Using PBEsol as implemented in the unnamed code, the effective electron mass, volume per atom, band gap and formation energy were calculated for 15 crystals of space group C2. The results are shown below.

| crystal | electron mass (mₑ) | volume per atom (Å³) | band gap (eV) | formation energy (eV/atom) |
|---|---|---|---|---|
| Ga2CuAgTe2S2 | 0.062 | 23.599 | 0.3 | -0.35 |
| Mg2GeSnAs2P2 | 0.102 | 24.644 | 1.0 | -0.27 |
| ZnAg2SiSe2S2 | 0.138 | 21.692 | 0.7 | -0.40 |
| Ca3Mg3N4 | 0.165 | 14.922 | 0.7 | -0.76 |
| Zn3Si2GeP6 | 0.201 | 18.995 | 0.5 | -0.25 |
| Sn3CO8 | 0.322 | 12.377 | 1.1 | -1.43 |
| Lu4SO5 | 0.358 | 14.917 | 3.4 | -3.24 |
| K2Ag2SiGeO6 | 0.392 | 14.695 | 1.2 | -1.56 |
| LaYSi2O7 | 0.566 | 13.630 | 4.8 | -3.27 |
| Si3GeO8 | 0.597 | 14.697 | 4.8 | -2.55 |
| GaPSe2S2 | 0.645 | 23.772 | 1.5 | -0.35 |
| CsCuH2O2 | 0.677 | 17.756 | 2.3 | -0.98 |
| RbCuH2O2 | 0.779 | 15.654 | 2.3 | -0.97 |
| KCuH2O2 | 0.882 | 13.950 | 2.3 | -0.98 |
| NaCuH2O2 | 1.107 | 10.931 | 1.9 | -0.97 |

The effective electron mass ranges from 0.062 mₑ for Ga2CuAgTe2S2 up to 1.107 mₑ for NaCuH2O2. As a rule, the band gap and the effective electron mass rise together here, although the rule need not hold for every pair. A case that runs against it is LaYSi2O7, whose band gap of 4.8 eV exceeds the 1.9 eV of NaCuH2O2, while its effective electron mass of 0.566 mₑ is smaller than the value for NaCuH2O2, 1.107 mₑ.

With PBEsol, calculated band gaps usually fall below the measured values.